Cadmium vacancies and their defect formation energy, outward shift of the neighbours and maximum shift of a host atom

The following table gives the defect formation energy, outward shift of the neighbours and maximum shift of a host atom of 9 cadmium vacancies, as calculated with PET-OMat-S+D3(BJ) in UPET.

```
crystal     crystal structure                                                defect  defect formation energy (eV)  mean outward shift of neighbours (Å)  max. shift of a host atom (Å)
CdPbI4                   R-3m                          Cd vacancy, cell of 23 atoms                         3.211                                  0.00                            0.1
ZnCd4TeSe4                R3m            Cd vacancy (site 1 of 4), cell of 29 atoms                         1.732                                 -0.38                            0.4
ZnCdHgSe3                Imm2                          Cd vacancy, cell of 29 atoms                         2.743                                 -0.32                            0.4
Cd4TeSeS2                 R3m   Cd vacancy (next to 1 S and 3 Se), cell of 31 atoms                         2.776                                 -0.26                            0.3
Zn2Cd2SeS3               P3m1            Cd vacancy (site 2 of 2), cell of 31 atoms                         3.580                                 -0.15                            0.2
MgZnCdO3                 P3m1            Cd vacancy (site 1 of 2), cell of 35 atoms                         4.666                                  0.10                            0.2
Cd5HgS6                    Cm            Cd vacancy (site 3 of 5), cell of 23 atoms                         3.952                                 -0.10                            0.2
Cd2TeSe                   R3m  Cd vacancy (next to 3 Se and 1 Te), cell of 27 atoms                         2.613                                 -0.23                            0.4
MgZn4Cd3O8               P3m1                          Cd vacancy, cell of 31 atoms                         4.782                                  0.05                            0.1
```

The highest defect formation energy in the table was found for the Cd vacancy in MgZn4Cd3O8 (4.782 eV), the lowest for the Cd vacancy in ZnCd4TeSe4 (1.732 eV). On the whole, the defect formation energy increased with the outward shift of the neighbours, so that crystals with a larger outward shift of the neighbours mostly had a higher defect formation energy. This did not hold for the Cd vacancy in CdPbI4 and the Cd vacancy in Zn2Cd2SeS3. The outward shift of the neighbours of the Cd vacancy in CdPbI4, 0.00 Å, exceeded that of the Cd vacancy in Zn2Cd2SeS3, -0.15 Å, but the defect formation energy of the Cd vacancy in CdPbI4 was lower, at 3.211 eV against 3.580 eV. The 5 crystals that contain selenium had a mean defect formation energy of 2.689 eV, against 4.153 eV for the others.

Only neutral defects were considered, and the pure elements served as the reservoir for exchanged atoms.